### Surface energy, minimum direct gap and mean nearest-neighbour distance of films that contain oxygen

I ran vdW-DF-cx calculations in SIESTA 5.4.2 for 8 films that contain oxygen. The table gives their surface energy, minimum direct gap and mean nearest-neighbour distance.

```
crystal           crystal structure    film  surface energy (J/m²)  minimum direct gap (eV)  mean nearest-neighbour distance (Å)
Li2O(111)              antifluorite  13.4 Å                    0.8                    3.377                                2.034
Al2CuAgO4(11-20)              P-6m2   7.3 Å                    1.8                    1.130                                1.876
Ba2SnO4(001)                 I4/mmm   6.6 Å                    0.7                    2.574                                2.304
KCaCO3F(11-20)                P-6m2   5.2 Å                    0.6                    4.413                                1.790
InGaZnO4(11-20)                 R3m   8.2 Å                    1.3                    1.461                                1.965
ZrO2(010)                    P2_1/c   7.9 Å                    2.7                    2.299                                2.026
SiGeO4(010)                    Cmmm  12.4 Å                    1.4                    1.859                                1.811
TiSiO4(010)                    Cmmm  15.7 Å                    1.5                    0.865                                1.828
```

The minimum direct gap ranges from 0.865 eV for TiSiO4(010) to 4.413 eV for KCaCO3F(11-20). Minimum direct gap and surface energy mostly move in opposite directions. Where the minimum direct gap is larger, the surface energy is usually lower. Against this, ZrO2(010) has a larger minimum direct gap than InGaZnO4(11-20) (2.299 eV against 1.461 eV). Its surface energy, 2.7 J/m², is higher than that of InGaZnO4(11-20), 1.3 J/m².